### Crystals of space group C2/m: volume per atom, shear modulus and maximum zone-centre phonon frequency without LO shift

For 16 crystals of space group C2/m we tabulate the volume per atom, shear modulus and maximum zone-centre phonon frequency without LO shift. These are computed results, obtained with SevenNet-l3i5 using SevenNet.

```
crystal      volume per atom (Å³)  shear modulus (GPa)  max. phonon at Γ, no LO shift (cm⁻¹)
Ba4Mg2P3Cl3                  31.7                10.76                                   436
KNaCo4Se4                    19.3                13.53                                   232
Ba4Co2P3Cl3                  28.7                13.80                                   637
Ca4TaPS8                     22.5                24.18                                   379
Y4PClO4                      17.5                25.09                                   546
Zr2Cr2ReW                    16.8                35.26                                   307
Sr4NbSbO8                    16.2                40.39                                   605
Sr4NbBiO8                    16.8                40.40                                   661
Zr6As5C                      19.4                44.36                                   524
Sr2RuSnO6                    13.3                47.40                                   692
Sr4NbAsO8                    15.2                48.38                                   639
TiTa2CrW2                    16.4                57.42                                   314
LuYNi4Si4                    14.8                58.12                                   409
MgAl4SnO8                    10.8                71.78                                   650
Ni2Ir3                       13.1                95.49                                   249
HfV2C3                       10.1               153.47                                   726
```

The shear modulus and the volume per atom tend to move in opposite directions: a higher shear modulus mostly goes with a smaller volume per atom. One case running against this is Zr6As5C, whose shear modulus (44.36 GPa) exceeds that of Zr2Cr2ReW (35.26 GPa) while its volume per atom (19.4 Å³) is larger than that of Zr2Cr2ReW (16.8 Å³). The highest shear modulus in the table belongs to HfV2C3, at 153.47 GPa, and the lowest to Ba4Mg2P3Cl3, at 10.76 GPa.